Listed here are 15 films that contain manganese together with their work function, net spin moment per atom and density of states near the Fermi level, which were obtained from PBEsol calculations in SIESTA. All crystal structures were relaxed beforehand with PBE.

| crystal | crystal structure | film | work function (eV) | net moment per atom (μB) | DOS within 0.2 eV of the Fermi level (states/eV per atom) |
|---|---|---|---|---|---|
| MnMo(100) | Cmmm | 10.9 Å | 3.371 | 0.90 | 0.928 |
| Mn3Co2O5(001) | – | 11 Å, Co at the surface | 3.841 | 1.86 | 0.721 |
| Mn2ZnAl(110) | P4/mmm | 3.9 Å | 4.118 | 1.76 | 0.916 |
| MnSi(001) | P2_13 | 9.0 Å | 4.178 | 0.78 | 0.569 |
| MnPtSb(110) | half-Heusler | 4.4 Å | 4.320 | 1.40 | 0.718 |
| Mn3Ni2O5(001) | – | 11 Å, Ni at the surface | 4.349 | 1.61 | 0.775 |
| TiMnSbAs(11-20) | P3m1 | 7.5 Å | 4.424 | 0.99 | 0.713 |
| MnFeCoNi(110) | P4mm | 8.2 Å | 4.482 | 2.20 | 0.704 |
| MnGa(101) | P4/mmm | 10.9 Å | 4.485 | 1.38 | 0.646 |
| MnFeCo2(010) | Immm | 8.1 Å | 4.553 | 2.37 | 0.984 |
| MnCdTe2(10-10) | P-3m1 | 3.7 Å | 4.599 | 1.16 | 0.384 |
| Mn3Cu2O5(001) | – | 11 Å, Cu at the surface | 4.616 | 1.32 | 0.395 |
| NbMnAs2(10-10) | P-3m1 | 6.2 Å | 4.736 | 0.90 | 0.558 |
| MnCu5(001) | P2/m | 19.0 Å | 4.769 | 0.63 | 0.441 |
| Mn2TeS(11-20) | R3m | 6.3 Å | 4.965 | 2.33 | 0.484 |

Crystals with a larger work function tend to have a lower density of states near the Fermi level. This does not hold for MnFeCo2(010) compared with MnSi(001). With a larger work function, 4.553 eV versus 4.178 eV, MnFeCo2(010) nonetheless has a higher density of states near the Fermi level, 0.984 states/eV per atom versus 0.569 states/eV per atom.